In this exercise we look at 8 sheets that contain germanium. Their ionisation energy, layer spacing and electron affinity were calculated with rev-vdW-DF2, using VASP 6.6.1, and are listed in the table.

| crystal | form | ionisation energy (eV) | layer spacing (Å) | electron affinity (eV) |
|---|---|---|---|---|
| GeSn2Se6 | 2 layers | 5.97 | 6.0630 | 5.773 |
| MnGeP2Se6 | 2 layers | 5.16 | 6.7179 | 4.613 |
| Ge2Sb2S5 | parallel, S over Sb | 5.62 | 15.6918 | 5.076 |
| GePbO2 | 2 layers | 4.73 | 5.6572 | 2.729 |
| GeI2 | 3 layers | 5.95 | 6.9367 | 3.967 |
| GeC | turned 180°, C over Ge | 5.07 | 3.5452 | 3.253 |
| GeSe | 5 layers | 4.72 | 3.6899 | 3.949 |
| GeSb2Te4 | 2 layers | 4.74 | 13.9019 | 4.376 |

In most cases, a crystal with a higher ionisation energy also has a larger electron affinity. Compare GeI2 with MnGeP2Se6. The ionisation energy of GeI2 is higher (5.95 eV against 5.16 eV), while its electron affinity is smaller (3.967 eV against 4.613 eV). Although GePbO2 and GeSe match closely in ionisation energy, at 4.73 eV and 4.72 eV, their electron affinity is clearly different, 2.729 eV against 3.949 eV. For the ionisation energy, the extremes are GeSn2Se6 at 5.97 eV and GeSe at 4.72 eV.